## Results for crystals that contain cobalt: densities

The table below lists the densities of 10 crystals that contain cobalt, as they were calculated with PBE in GPAW. The mean atomic mass was not a result of the calculations. It followed directly from the formula.

\begin{tabular}{lrr}
\hline
crystal & density (g/cm³) & mean atomic mass (u) \\
\hline
CoPt (C2/m) & 15.571 & 127.01 \\
TaCo2Rh (P4/mmm) & 12.791 & 100.43 \\
Co3W3Si2Ge (P-6) & 12.132 & 95.24 \\
MnCoRh6 (P-6m2) & 11.090 & 91.42 \\
Ta4CoNi3Si4 (Pm) & 10.957 & 89.26 \\
CoPtSiGe (Pmc2\_1) & 10.289 & 88.68 \\
Co2NiCu (I4/mmm) & 8.882 & 60.03 \\
FeCoNi2 (I-4m2) & 8.652 & 58.04 \\
FeCoMo4B4 (P4/m) & 8.632 & 54.18 \\
Al3Co (P4\_2/mnm) & 3.772 & 34.97 \\
\hline
\end{tabular}

The highest density in the table was that of CoPt, 15.571 g/cm³, and the lowest was that of Al3Co, 3.772 g/cm³. Ranking by the density and ranking by the mean atomic mass gave one and the same order of crystals.